### Calculated mean nearest-neighbour distance, shear modulus and density of crystals that contain germanium

The table below lists the mean nearest-neighbour distance, shear modulus and density I have calculated so far for 20 crystals that contain germanium, using PET-OMAD-S in UPET.

| crystal | structure | mean nearest-neighbour distance (Å) | shear modulus (GPa) | density (g/cm³) |
|---|---|---|---|---|
| SiGe5N8 | I-4 | 1.8068 | 102 | 5.43 |
| Si5Ge3C2 | I-4m2 | 2.1616 | 63 | 3.95 |
| Si2Ge2Sn | R3m | 2.4507 | 30 | 4.52 |
| ZrGeO4 | I4_1/a | 1.8391 | 90 | 6.07 |
| ZrSi4GeN8 | Pm | 1.7714 | 60 | 3.88 |
| Ti3WSi2Ge2 | Pmm2 | 2.6281 | 67 | 7.34 |
| CaLaAg4Ge4 | C2/m | 2.6657 | 35 | 7.48 |
| Ba3Ge2 | P4_32_12 | 3.0439 | 16 | 5.63 |
| GeSeS | I2_12_12_1 | 2.2840 | 13 | 4.09 |
| Ge3SnSe4 | Cm | 2.6801 | 24 | 5.85 |
| Mg8GePb3 | Pm-3m | 2.8542 | 27 | 4.88 |
| V2WGe6 | C222 | 2.5806 | 108 | 9.22 |
| Zn2Ge2N3Cl3 | R3 | 2.0643 | 34 | 4.89 |
| Si3Ge3N8 | C2 | 1.7643 | 119 | 4.71 |
| Ge5As3 | Pm-3m | 2.6711 | 28 | 6.40 |
| Ge3N4 | Fd-3m | 1.9228 | 157 | 6.54 |
| SiGe3 | P-4m2 | 2.4159 | 43 | 4.65 |
| Ge2Pb3C | I-4m2 | 2.5485 | 18 | 8.05 |
| Cs2GeI5Br | I4mm | 2.9700 | 4 | 4.97 |
| Hf2SiGeO8 | Pmmm | 1.9263 | 96 | 7.59 |

Ge3N4 comes out with the highest shear modulus in the table, 157 GPa, while the lowest shear modulus, 4 GPa, belongs to Cs2GeI5Br. As far as I can see, the shear modulus tends to run against the mean nearest-neighbour distance: where the mean nearest-neighbour distance is larger, the shear modulus is usually lower. I note an exception in CaLaAg4Ge4 compared with GeSeS: its mean nearest-neighbour distance is larger (2.6657 Å versus 2.2840 Å), while its shear modulus is higher (35 GPa versus 13 GPa).